The following 17 crystals of space group P3m1 that contain tin were calculated with PBE in VASP. The table gives their density and mean nearest-neighbour distance. The mean atomic mass is computed from the formula and is not an output of the calculations.

```
crystal	density (g/cm³)	mean nearest-neighbour distance (Å)	mean atomic mass (u)
Ge2Sn4Te5Se	6.0	2.98	111.4
AuPtSnBi	12.5	2.81	179.9
In2CuAu3SnBi2	10.4	2.80	157.9
CuAg2Sn	8.8	2.77	99.5
Si2Sn3Pb3	6.2	2.76	129.2
InCoAu2Sn	10.9	2.75	137.3
CuPd2Sn	9.6	2.67	98.8
Si2Ge3Sn7	5.0	2.63	92.1
Co7Ag2Sn2Bi	10.2	2.58	89.6
Ge3Sn	5.2	2.57	84.1
SiSn	4.4	2.54	73.4
Zn3Hg3Sn2S8	5.2	2.49	80.7
Si5Ge6Sn	4.2	2.44	57.9
Ge2Sn3C	5.9	2.38	85.6
GeSn3C2	6.1	2.29	75.5
HfSiSnC	7.4	2.14	84.3
Si3Ge2Sn2C3	4.9	2.10	50.3
```

As a rule, the density rises as the mean atomic mass rises, although individual crystals deviate. The tendency does not hold for Si2Ge3Sn7 and GeSn3C2. Although Si2Ge3Sn7 has a higher mean atomic mass (92.1 u against 75.5 u), its density is lower (5.0 g/cm³ against 6.1 g/cm³).

The lower density of Si2Ge3Sn7 compared with GeSn3C2 comes from looser packing, not lighter atoms. The volume per atom is 30.442 Å³ for Si2Ge3Sn7 and 20.428 Å³ for GeSn3C2, while the mean atomic mass of Si2Ge3Sn7 is the higher. Ge2Sn4Te5Se and Co7Ag2Sn2Bi also run against the tendency. The mean atomic mass of Ge2Sn4Te5Se is higher, at 111.4 u compared with 89.6 u, but its density, 6.0 g/cm³, is lower than that of Co7Ag2Sn2Bi (10.2 g/cm³). Ge2Sn4Te5Se has the heavier atoms of the two and is still less dense than Co7Ag2Sn2Bi. Each atom takes up more room (30.718 Å³ against 14.592 Å³), and this accounts for the difference. Across the table, AuPtSnBi is at the top end of the density range with 12.5 g/cm³, and Si5Ge6Sn is at the bottom end with 4.2 g/cm³. Crystals that contain gold, 3 in total, average 11.3 g/cm³ in density, compared with 6.4 g/cm³ for the remaining ones.